For 10 crystals that contain bromine I ran HSE06 calculations in VASP. The table shows the resulting band gaps. Before these calculations, the geometries had already been relaxed with PBEsol. The mean atomic mass column comes straight from the chemical formula, not from the calculations.

```
crystal        structure  mean atomic mass (u)  band gap (eV)
CaBrF             P4/nmm                  46.3            6.6
CaBrCl              P2/m                  51.8            6.3
RbBr           CsCl type                  82.7            5.4
Ba2CuBrO2           R-3m                  75.0            3.9
Cs2Ag4IBrCl4          Pm                  87.2            3.4
Ag2SnBr4Cl2       I4/mmm                  80.6            2.3
Cs2InAgBr2Cl4     I4/mmm                  79.0            1.8
Cs2LiBiBr6        P4/mmm                  96.1            1.4
Cs2SnI5Br           I4mm                 122.1            0.9
Cs2AgBiBr6        P4/mmm                 106.2            0.0
```

I see a tendency for a higher mean atomic mass to come with a smaller band gap, with a few entries that don't follow it. It doesn't hold for every pair. For RbBr I get a mean atomic mass of 82.7 u and a band gap of 5.4 eV, for Cs2InAgBr2Cl4 a mean atomic mass of 79.0 u and a band gap of 1.8 eV, so RbBr has the higher mean atomic mass but its band gap is larger.

Whether all of these crystals can be made is not something these calculations show. Some of them exist only on paper.